### Table: density, mean nearest-neighbour distance and net spin moment per atom of crystals that contain nickel

For 14 crystals that contain nickel, the table lists density, mean nearest-neighbour distance and net spin moment per atom. These are calculated values, obtained with r2SCAN in GPAW 26.7.0.

| crystal | structure | density (g/cm³) | mean nearest-neighbour distance (Å) | net moment per atom (μB) |
|---|---|---|---|---|
| FeNi | CsCl type | 8.232 | 2.4666 | 1.915 |
| LuNi5 | P6/mmm | 10.012 | 2.4562 | 0.332 |
| NiF2 | P4_2/mnm | 4.812 | 1.9983 | 0.000 |
| Mn2Ni5Pt | P4/mmm | 10.405 | 2.5253 | 1.369 |
| NiO | rock salt | 6.716 | 2.0979 | 1.000 |
| Sr2NiWO6 | Fm-3m | 6.958 | 2.0992 | 0.200 |
| Fe8Ni3Pt | P-3m1 | 9.234 | 2.5218 | 2.169 |
| CoNiPt2 | P3m1 | 15.668 | 2.5248 | 0.865 |
| CoNi3 | P6_3/mmc | 9.175 | 2.4611 | 1.033 |
| Li4NiRu3O8 | R-3m | 5.834 | 2.0718 | 0.375 |
| CoNi2 | CdI2 type | 9.185 | 2.4588 | 1.090 |
| Co6NiPt | P-6m2 | 11.026 | 2.4684 | 1.507 |
| MnNi | CsCl type | 7.516 | 2.5358 | 2.402 |
| Fe8Ni3Cu | P-3m1 | 8.094 | 2.5170 | 2.074 |

The net spin moment per atom ranges from 0.000 μB for NiF2 up to 2.402 μB for MnNi. The table suggests that the mean nearest-neighbour distance tends to be larger in crystals whose net spin moment per atom is larger, at least as a rule. FeNi has a larger net spin moment per atom than CoNiPt2 (1.915 μB against 0.865 μB), but its mean nearest-neighbour distance, 2.4666 Å, is smaller than that of CoNiPt2, 2.5248 Å.